**Calculated density of states near the Fermi level and work function for films with (101) faces that contain cobalt**

For 10 films with (101) faces that contain cobalt, the density of states near the Fermi level and work function were calculated with PBEsol. The calculations were done in GPAW. The table shows the results.

```
crystal	crystal structure	film	DOS within 0.2 eV of the Fermi level (states/eV per atom)	work function (eV)
ScCo2Sn3(101)	–	8 Å, Sc at the surface	0.76	3.9
SrCo2As2(101)	I4/mmm	7.4 Å	0.56	4.0
CoMo2(101)	I4/mcm	3.7 Å	1.59	4.5
CaCo2SiAs(101)	–	7 Å, Si at the surface	0.76	4.6
Co2SiSn3(101)	–	8 Å, Si at the surface	0.72	4.6
CaCo2As2(101)	I4/mmm	11.0 Å	0.70	4.6
Ta2Co(101)	I4/mcm	5.7 Å	1.26	4.3
Co2Sn3Bi(101)	–	8 Å, Bi at the surface	0.83	4.1
CaCo2AsP(101)	–	7 Å, P at the surface	0.57	4.5
SrCo2P2(101)	I4/mmm	10.6 Å	0.64	4.5
```

In this table, the work function and the density of states near the Fermi level are not clearly related. CoMo2(101) has a density of states near the Fermi level of 1.59 states/eV per atom. This is the highest density of states near the Fermi level in the table. SrCo2As2(101) has the lowest density of states near the Fermi level, at 0.56 states/eV per atom. Of the crystals in the table, 4 contain arsenic. Their mean density of states near the Fermi level is 0.65 states/eV per atom. The mean density of states near the Fermi level of all others is 0.97 states/eV per atom.